### Density of states near the Fermi level and maximum atomic spin moment across crystals that contain bromine, calculated values

This memo covers 6 crystals that contain bromine. For each one the table gives the density of states near the Fermi level and maximum atomic spin moment, calculated with r2SCAN in the unnamed code. Before these calculations, all structures had been relaxed with rVV10.

| crystal | structure | DOS within 0.2 eV of the Fermi level (states/eV per atom) | max. spin moment of an atom (μB) |
|---|---|---|---|
| ScVBr6 | P-31m | 0.67 | 1.865 |
| TiCrBr2O2 | Pmm2 | 0.49 | 2.641 |
| RuPBr | P-6m2 | 0.54 | 3.010 |
| FeNi2Br5Cl | P3m1 | 0.35 | 3.586 |
| Mg2FeBr5Cl | P3m1 | 0.32 | 3.600 |
| Cd2FeBr5Cl | P3m1 | 0.37 | 3.618 |

Crystals with a larger maximum atomic spin moment tend to have a lower density of states near the Fermi level, though not in every case. I find that RuPBr and TiCrBr2O2 break the tendency. RuPBr has the larger maximum atomic spin moment (3.010 μB to 2.641 μB), while its density of states near the Fermi level, 0.54 states/eV per atom, is higher than that of TiCrBr2O2, 0.49 states/eV per atom.

Mean density of states near the Fermi level: 0.35 states/eV per atom for the 3 crystals that contain chlorine, 0.57 states/eV per atom for the others. No crystal in the table exceeds ScVBr6 in density of states near the Fermi level (0.67 states/eV per atom), and none falls below Mg2FeBr5Cl (0.32 states/eV per atom).